**Table of computed electron affinity, band gap and ionisation energy for single layers**

For 7 single layers, the table reports the electron affinity, band gap and ionisation energy. All entries come from PW91 calculations that we run in Quantum ESPRESSO. A preceding relaxation with PBEsol provides the crystal structures used here.

| crystal | electron affinity (eV) | band gap (eV) | ionisation energy (eV) |
|---|---|---|---|
| ZrIN | 4.4 | 0.7 | 5.09 |
| Bi3SbTe6 | 4.3 | 0.9 | 5.22 |
| GaTe | 3.8 | 1.5 | 5.35 |
| BiSbTeSe2 | 4.8 | 0.9 | 5.64 |
| SiGe5P6 | 3.9 | 1.8 | 5.68 |
| GaSe | 3.8 | 2.1 | 5.88 |
| GaS | 3.8 | 2.6 | 6.34 |

A larger band gap mostly goes with a higher ionisation energy in this set. Compared with BiSbTeSe2, GaTe has a larger band gap (1.5 eV against 0.9 eV), yet a lower ionisation energy (5.35 eV against 5.64 eV), contrary to the trend. The table spans ionisation energy values between 5.09 eV, for ZrIN, and 6.34 eV, for GaS. We split the table into the 3 crystals that contain gallium and the others. Their mean ionisation energy is 5.86 eV and 5.41 eV, respectively.